Here 19 films with (111) faces appear with their ionisation energy and band gap, each computed with HSE06@PBE using GPAW. The calculations start from structures already relaxed with r2SCAN.

```
crystal	crystal structure	film	ionisation energy (eV)	band gap (eV)
CaF2(111)	fluorite	9.4 Å	9.841	8.74
SrF2(111)	fluorite	13.2 Å	9.498	8.44
CaCl2(111)	fluorite	7.6 Å	8.342	6.47
CdF2(111)	fluorite	15.6 Å	9.899	5.19
Cs2SnCl6(111)	Fm-3m	6.2 Å	7.805	4.37
Li2O(111)	antifluorite	13.2 Å	5.211	4.32
C(111)	diamond	4.1 Å, H-capped	4.682	3.84
Cs2ZrI6(111)	Fm-3m	20.0 Å	6.187	3.09
Rb2SnBr6(111)	Fm-3m	6.1 Å	7.198	2.84
K2Te(111)	antifluorite	9.5 Å	4.037	2.73
Cs2SnBr6(111)	Fm-3m	12.5 Å	7.085	2.71
K2S(111)	antifluorite	4.2 Å	3.836	2.70
Rb2S(111)	antifluorite	9.0 Å	3.652	2.63
K2PtBr6(111)	Fm-3m	18.3 Å	7.027	2.23
Mg3P2(111)	Pn-3m	6.9 Å	4.612	2.11
Si(111)	diamond	9.4 Å, H-capped	5.140	1.73
Cs2PtI6(111)	Fm-3m	19.5 Å	6.000	1.43
Rb2PtI6(111)	Fm-3m	12.9 Å	6.069	1.40
Ca2Si(111)	antifluorite	4.1 Å	2.932	0.98
```

Ca2Si(111) shows the lowest ionisation energy, 2.932 eV, and CdF2(111) the highest, 9.899 eV. A higher ionisation energy tends to go with a larger band gap. K2PtBr6(111) and C(111) go against this tendency: K2PtBr6(111) has the higher ionisation energy (7.027 eV against 4.682 eV), yet its band gap is smaller (2.23 eV against 3.84 eV). Likewise, Rb2PtI6(111) shows a higher ionisation energy than K2Te(111) (6.069 eV versus 4.037 eV) and still has a band gap (1.40 eV) that is smaller than that of K2Te(111) (2.73 eV). Crystals that contain fluorine (3 of them) reach a mean ionisation energy of 9.746 eV, against 5.613 eV for the rest. CaF2(111) and CdF2(111) match closely in ionisation energy, 9.841 eV against 9.899 eV, but not in band gap, 8.74 eV against 5.19 eV.